# Calculated lattice parameter c and c-axis lattice thermal conductivity at 300 K of crystals of space group I-4m2 that contain selenium

The table below lists the lattice parameter c and c-axis lattice thermal conductivity at 300 K of 6 crystals of space group I-4m2 that contain selenium, calculated with PET-OMat-S in UPET.

```
crystal,c (Å),c-axis lattice thermal conductivity at 300 K (W/(m K))
MgZn2SeS2,16.87,8.80
Zn2CdSeS2,17.24,10.01
MgZn2Se2S,17.28,8.56
MgCd2Se3,18.33,5.07
BeCd2Te2Se,18.97,4.83
ZnCd2Te2Se,19.11,4.55
```

The c-axis lattice thermal conductivity at 300 K ranges from 4.55 W/(m K) for ZnCd2Te2Se to 10.01 W/(m K) for Zn2CdSeS2. Sorting the table by c-axis lattice thermal conductivity at 300 K shows the lattice parameter c generally decreasing, with some exceptions.

Compare Zn2CdSeS2 with MgZn2SeS2: the former has the higher c-axis lattice thermal conductivity at 300 K, at 10.01 W/(m K) against 8.80 W/(m K), but its lattice parameter c of 17.24 Å is larger than the 16.87 Å of MgZn2SeS2. For the 3 entries that contain sulfur, the mean c-axis lattice thermal conductivity at 300 K comes to 9.12 W/(m K). For all other entries it is 4.82 W/(m K). It should be borne in mind that calculations of this kind leave open whether each crystal can be made, as some exist only on paper.